Table of minimum direct gaps: crystals that contain cadmium

Listed below are 6 crystals that contain cadmium together with their minimum direct gaps. The values come from rev-vdW-DF2 calculations performed in VASP 6.6.1. Before these calculations, all structures were relaxed with PBEsol. The mean atomic mass requires no calculation beyond the chemical formula of each crystal.

```
crystal,structure,mean atomic mass (u),minimum direct gap (eV)
HfTiCd2O6,R3,54.7,2.51
Ga2CdS4,I-4,54.3,2.10
Ba2CdB6O12,R-3,30.7,4.87
VCd2BO6,R3,38.3,2.55
Zn6CdO7,R3m,44.0,0.20
CdCO3,R-3c,34.5,3.77
```

Crystals with a higher mean atomic mass tend to have a smaller minimum direct gap, although the trend is not without exceptions. A case that does not fit is the comparison of HfTiCd2O6 (mean atomic mass 54.7 u, minimum direct gap 2.51 eV) with Zn6CdO7 (mean atomic mass 44.0 u, minimum direct gap 0.20 eV), where the higher mean atomic mass is accompanied by a larger minimum direct gap. Among the crystals listed, Ba2CdB6O12 has the largest minimum direct gap, at 4.87 eV, while Zn6CdO7 has the smallest, at 0.20 eV.